### Electron affinity and minimum direct gap of sheets that contain selenium

The table lists the electron affinity and minimum direct gap of 9 sheets that contain selenium. All values were calculated with PBE in VASP 6.6.1. The relaxation of the structures was done beforehand, with PBE+D3(BJ).

```
crystal,form,electron affinity (eV),minimum direct gap (eV)
Bi2Se3,3 layers,5.11,0.39
As2Se3,single layer,4.34,0.92
GaInSe2,4 layers,4.40,0.91
TiSe2,single layer,5.56,0.81
TiPtSnSe6,2 layers,4.87,0.51
Ga3Se2S,single layer,3.80,2.26
BiSbTe2Se,3 layers,4.52,0.44
ZrHfSe4,2 layers,5.15,0.31
PtSnSe4,2 layers,4.54,1.01
```

The minimum direct gap is largest for Ga3Se2S, at 2.26 eV. It is smallest for ZrHfSe4, at 0.31 eV. Crystals with a larger electron affinity mostly have a smaller minimum direct gap. This is a trend, not a strict rule.

An exception is TiSe2. Its electron affinity is larger than that of Bi2Se3, at 5.56 eV against 5.11 eV. Its minimum direct gap is larger, though, at 0.81 eV against 0.39 eV. PtSnSe4 and GaInSe2 do not follow the trend either. The minimum direct gap of PtSnSe4 (1.01 eV) is larger than the minimum direct gap of GaInSe2 (0.91 eV). This is even though the electron affinity of PtSnSe4 (4.54 eV) is larger than that of GaInSe2 (4.40 eV).